### Table of densities of states near the Fermi level for crystals that contain gallium

For 11 crystals that contain gallium, I calculated the densities of states near the Fermi level with optB86b-vdW as implemented in VASP. The results are collected in the following table. Prior to these calculations, the crystal structures were relaxed with PBEsol. Note on the mean atomic mass: it follows from the formula and does not depend on the calculations.

```
crystal,DOS within 0.2 eV of the Fermi level (states/eV per atom),mean atomic mass (u)
Ga2Cu3 (R-3m),0.241,66.0
YGa2 (P6/mmm),0.409,76.1
Ga3Au (I4/mmm),0.387,101.5
GaBiN2 (R-3m),0.075,76.7
Li3Ga2 (R-3m),0.186,32.1
Ga3Au (Fm-3m),0.321,101.5
Zn3Ga2 (R-3m),0.356,67.1
Ga3Au (Amm2),0.362,101.5
TiGaNi (P-62m),0.618,58.8
VGa2 (P6_222),0.875,63.5
GaTlTeSe (P4mm),0.411,120.2
```

VGa2 has the highest density of states near the Fermi level in the table, at 0.875 states/eV per atom, while the lowest density of states near the Fermi level, 0.075 states/eV per atom, belongs to GaBiN2. The mean atomic mass and the density of states near the Fermi level do not appear to be related in any clear way here. For YGa2 and GaBiN2 I obtain nearly equal mean atomic masses (76.1 u and 76.7 u) but distinctly different densities of states near the Fermi level, namely 0.409 states/eV per atom and 0.075 states/eV per atom.